Table of minimum direct gaps for crystals of space group R3 that contain tin

The table lists the minimum direct gaps of 9 crystals of space group R3 that contain tin, as calculated with PBEsol in GPAW 26.7.0. The crystal structures had been relaxed with PBE before these calculations. The mean atomic mass is derived from the formula of each crystal rather than calculated.

```
crystal    mean atomic mass (u)  minimum direct gap (eV)
GaInSn2O6                 51.80                     1.43
Mg2SiSnO6                 29.14                     3.33
HfCd2SnO6                 61.80                     1.70
ZnCdSn2O6                 51.12                     1.10
Ge3Sn3N8                  49.01                     0.46
Zr3Sn3N8                  52.99                     1.04
ZnHgSn2O6                 59.94                     0.59
Fe2SnPbO6                 53.36                     0.49
Si3Sn                     50.74                     0.34
```

When the minimum direct gap and the mean atomic mass are compared across the table, no consistent relation is found. Among the listed crystals, the minimum direct gap is largest for Mg2SiSnO6, at 3.33 eV, and smallest for Si3Sn, at 0.34 eV.